# Computed density of states near the Fermi level and density across crystals of three elements

Calculated density of states near the Fermi level and density for 9 crystals of three elements (PBE, Quantum ESPRESSO 7.5).

```
crystal           DOS within 0.2 eV of the Fermi level (states/eV per atom)  density (g/cm³)
ZrHf4N5 (I4/mmm)                                                       0.32           12.322
MnPtP (P-62m)                                                          0.67           10.861
ZrTa2Si6 (C222)                                                        0.22            7.527
Nb4CN3 (Pm)                                                            0.45            7.349
Al4CuPt (I422)                                                         0.39            6.479
HfVSi4 (Amm2)                                                          0.61            6.394
ZrSbH3 (Cmcm)                                                          0.23            5.919
V4HCl (P-1)                                                            0.72            5.536
Zn4Sb2S (P4/mmm)                                                       0.36            5.421
```

The density of states near the Fermi level does not follow the density in any obvious way across these crystals.